This table holds calculated formation energy, volume per atom and band gap for 9 crystals that contain bismuth. I ran the calculations in VASP 6.6.1 at the r2SCAN+D3(BJ) level.

\begin{tabular}{lrrrr}
\hline
crystal & structure & formation energy (eV/atom) & volume per atom (Å³) & band gap (eV) \\
\hline
BiTeF & P6\_3mc & -1.217 & 26.90 & 1.28 \\
Bi4S4ICl3 & Pm & -0.783 & 27.22 & 1.96 \\
BaMg2Bi2 & P-3m1 & -0.772 & 33.71 & 1.05 \\
SrMg2Bi2 & P-3m1 & -0.737 & 31.56 & 1.14 \\
BiS2 & C2/m & -0.428 & 23.97 & 1.33 \\
Bi4Te3Se3 & R3m & -0.364 & 31.85 & 0.46 \\
ScIn2Bi2As & P-6m2 & -0.284 & 35.00 & 0.00 \\
SiBiTe3 & P-31m & -0.217 & 33.66 & 0.97 \\
BiS2 & Pa-3 & -0.091 & 25.07 & 0.00 \\
\hline
\end{tabular}

- Of the crystals listed, BiS2 (Pa-3) has the highest formation energy (-0.091 eV/atom) and BiTeF the lowest formation energy (-1.217 eV/atom).
- In most pairs of crystals, the one with the higher formation energy has the smaller band gap.
- The tendency does not hold for BiS2 (C2/m) and BaMg2Bi2. The formation energy of BiS2 (C2/m) is higher (-0.428 eV/atom against -0.772 eV/atom), but its band gap (1.33 eV) is larger than that of BaMg2Bi2 (1.05 eV).
- The crystals Bi4S4ICl3 and BaMg2Bi2 have nearly the same formation energy (-0.783 eV/atom and -0.772 eV/atom), but their band gap differs clearly: 1.96 eV against 1.05 eV.